# Results for crystals that contain tin: density and transverse speed of sound

Below are the density and transverse speed of sound of 12 crystals that contain tin. All values were calculated with LDA using SIESTA 5.4.2. Calculated densities with LDA are usually slightly too high, since the volumes come out slightly smaller than measured.

\begin{tabular}{lrr}
\hline
crystal & density (g/cm³) & transverse speed of sound (km/s) \\
\hline
Tl4SnS4 (P-43m) & 7.14 & 0.97 \\
PtSn (CsCl type) & 14.43 & 0.97 \\
AuSn (CsCl type) & 12.72 & 0.99 \\
ZnCdSn2O4 (P4/mmm) & 7.41 & 2.36 \\
Zn2GeSnAs4 (I-4) & 5.46 & 2.54 \\
CdSnO3 (R32) & 7.33 & 2.64 \\
SnSO (Imma) & 5.07 & 2.69 \\
SiSn (P6\_3mc) & 4.59 & 2.96 \\
TiNiSn (half-Heusler) & 7.56 & 3.26 \\
Si5Sn (P3m1) & 3.27 & 3.74 \\
BaSnSO6 (F-43m) & 5.81 & 4.10 \\
Mg4SiSnO8 (F-43m) & 4.31 & 4.38 \\
\hline
\end{tabular}

Transverse speed of sound averages 3.69 km/s among the 3 crystals that contain silicon and 2.28 km/s among the others. Where the density is higher, the transverse speed of sound tends to be lower. TiNiSn and Zn2GeSnAs4 go against this tendency. The density of TiNiSn is higher (7.56 g/cm³ against 5.46 g/cm³), but its transverse speed of sound is higher (3.26 km/s against 2.54 km/s).